Crystals of three elements, Debye temperature and Poisson's ratio

The 6 crystals of three elements in the table are listed with their Debye temperature and Poisson's ratio. These were obtained from calculations with PET-MAD-S 1.6 in UPET. The mean atomic mass requires no calculation beyond the formula.

```json
[
  {"crystal": "Ag9AuBi2", "structure": "Cmmm", "elastic Debye temperature (K)": 157.3, "Poisson's ratio": 0.406, "mean atomic mass (u)": 132},
  {"crystal": "Cd2SnF6", "structure": "Cmcm", "elastic Debye temperature (K)": 296.8, "Poisson's ratio": 0.372, "mean atomic mass (u)": 51},
  {"crystal": "CuAu3Sn4", "structure": "P2/m", "elastic Debye temperature (K)": 172.8, "Poisson's ratio": 0.374, "mean atomic mass (u)": 141},
  {"crystal": "HfVB2", "structure": "Pmc2_1", "elastic Debye temperature (K)": 641.8, "Poisson's ratio": 0.153, "mean atomic mass (u)": 63},
  {"crystal": "WMoO6", "structure": "P4/mmm", "elastic Debye temperature (K)": 625.5, "Poisson's ratio": 0.275, "mean atomic mass (u)": 47},
  {"crystal": "TaNbC2", "structure": "P-6m2", "elastic Debye temperature (K)": 480.8, "Poisson's ratio": 0.306, "mean atomic mass (u)": 74}
]
```

The highest Debye temperature belongs to HfVB2 (641.8 K), the lowest Debye temperature to Ag9AuBi2 (157.3 K). The sequence of the crystals by the Poisson's ratio is that by the Debye temperature, read backwards.